The table lists the maximum zone-centre phonon frequency without LO shift and shear modulus of 11 crystals of space group Amm2, calculated with PET-MAD-S 1.6 in UPET.

| crystal | max. phonon at Γ, no LO shift (cm⁻¹) | shear modulus (GPa) |
|---|---|---|
| Ca2InAg | 185 | 18.68 |
| Pd2Pt4Ge3 | 251 | 19.50 |
| Mg2Cd2Te3Se | 278 | 12.96 |
| MgHg3S4 | 331 | 13.85 |
| Pd2Pt4Si3 | 390 | 34.26 |
| HfTiSi4 | 459 | 97.05 |
| ZrTi2VSi8 | 477 | 97.32 |
| TaAlRu | 513 | 83.53 |
| VTlF8 | 768 | 20.02 |
| Si3PbC4 | 862 | 123.12 |
| Al3SiB5 | 937 | 80.42 |

Si3PbC4 had the highest shear modulus, at 123.12 GPa, and Mg2Cd2Te3Se the lowest, at 12.96 GPa. Crystals with a higher maximum zone-centre phonon frequency without LO shift mostly had a higher shear modulus as well.

VTlF8 (maximum zone-centre phonon frequency without LO shift 768 cm⁻¹, shear modulus 20.02 GPa) and HfTiSi4 (maximum zone-centre phonon frequency without LO shift 459 cm⁻¹, shear modulus 97.05 GPa) did not fit: the crystal with the higher maximum zone-centre phonon frequency without LO shift had the lower shear modulus. The comparison of Al3SiB5 with ZrTi2VSi8 also went against the tendency: with the higher maximum zone-centre phonon frequency without LO shift of the two (937 cm⁻¹ against 477 cm⁻¹), Al3SiB5 still had the lower shear modulus (80.42 GPa against 97.32 GPa). The 5 crystals that contain silicon had a mean shear modulus of 86.43 GPa. The others had a mean of 28.09 GPa.